### Calculated maximum shift of a host atom, outward shift of the neighbours and defect formation energy of point defects in crystals that contain tin

The table lists the maximum shift of a host atom, outward shift of the neighbours and defect formation energy of 8 point defects in crystals that contain tin, calculated with PBEsol in GPAW.

\begin{tabular}{lrrrrr}
\hline
crystal & crystal structure & defect & max. shift of a host atom (Å) & mean outward shift of neighbours (Å) & defect formation energy (eV) \\
\hline
SiGe5Sn2 & P3m1 & Ge-on-Si antisite, cell of 32 atoms & 0.0 & 0.0 & -0.127 \\
FeRu2Sn & Heusler & Fe-on-Ru antisite, cell of 32 atoms & 0.1 & 0.0 & 0.100 \\
Si5Ge6Sn & Pmm2 & Sn-on-Ge antisite (site 4 of 4), cell of 24 atoms & 0.1 & 0.1 & 0.395 \\
Ge5Sn & Cm & Sn-on-Ge antisite (site 10 of 10), cell of 36 atoms & 0.1 & 0.1 & -0.176 \\
Si2GeSn & P-4m2 & Si-on-Sn antisite, cell of 32 atoms & 0.2 & -0.2 & -0.264 \\
GeSnO4 & Cmmm & O vacancy (next to 1 Ge and 2 Sn), cell of 23 atoms & 0.2 & -0.1 & 3.905 \\
Ba2ZrSnO6 & P4/mmm & O vacancy (next to 2 Sn), cell of 29 atoms & 0.2 & -0.1 & 4.375 \\
Si3Ge2Sn & P3m1 & Si vacancy (next to 1 Si and 3 Sn), cell of 23 atoms & 0.6 & -0.4 & 1.237 \\
\hline
\end{tabular}

Where the maximum shift of a host atom is larger, the outward shift of the neighbours tends to be smaller. The Sn-on-Ge antisite in Si5Ge6Sn and the Ge-on-Si antisite in SiGe5Sn2 go against it. Although the maximum shift of a host atom of the Sn-on-Ge antisite in Si5Ge6Sn (0.1 Å) is larger than that of the Ge-on-Si antisite in SiGe5Sn2 (0.0 Å), its outward shift of the neighbours (0.1 Å) is larger than the 0.0 Å of the Ge-on-Si antisite in SiGe5Sn2.